Computed values of Debye temperature, bulk modulus and density for crystals of space group C2

UPET calculations at the PET-OMat-S level were carried out for 13 crystals of space group C2, and the resulting Debye temperature, bulk modulus and density are tabulated below.

```
crystal         elastic Debye temperature (K)  bulk modulus (GPa)  density (g/cm³)
Cd4Bi6ICl                                  86               14.94              6.9
MgHg3Ge2Se8                               174               27.01              6.0
Cd2Ge2BiAs2P                              217               46.72              5.7
Mg2Hg2Ge3PbAs8                            219               47.43              5.6
Cd2Cu3AgSn2Se8                            201               50.25              5.5
BeCu2GeTe2Se2                             260               55.88              5.5
Mg2Si2As3P                                351               60.54              3.2
Zr2HfTiSi4Ge4                             451              117.80              6.6
TiNbSi2Ge2                                529              139.67              6.1
Ta3SiGe5                                  392              155.05             10.7
YScIn2N4                                  527              158.79              6.6
Ni5PdC2                                   402              186.20              8.4
Ta2Nb4CN2                                 437              244.26             10.3
```

Where the bulk modulus is higher, the Debye temperature is, as a rule, higher too. This tendency is not followed by Ni5PdC2 and TiNbSi2Ge2. Although Ni5PdC2 has the higher bulk modulus (186.20 GPa against 139.67 GPa), its Debye temperature is lower (402 K against 529 K). Also inconsistent with the tendency are the values for Ta3SiGe5 and Zr2HfTiSi4Ge4. The Debye temperature of Ta3SiGe5 is lower (392 K against 451 K), even though Ta3SiGe5 has the higher bulk modulus (155.05 GPa against 117.80 GPa). A mean Debye temperature of 168 K is found for the 3 crystals that contain cadmium, compared with 374 K for the remainder.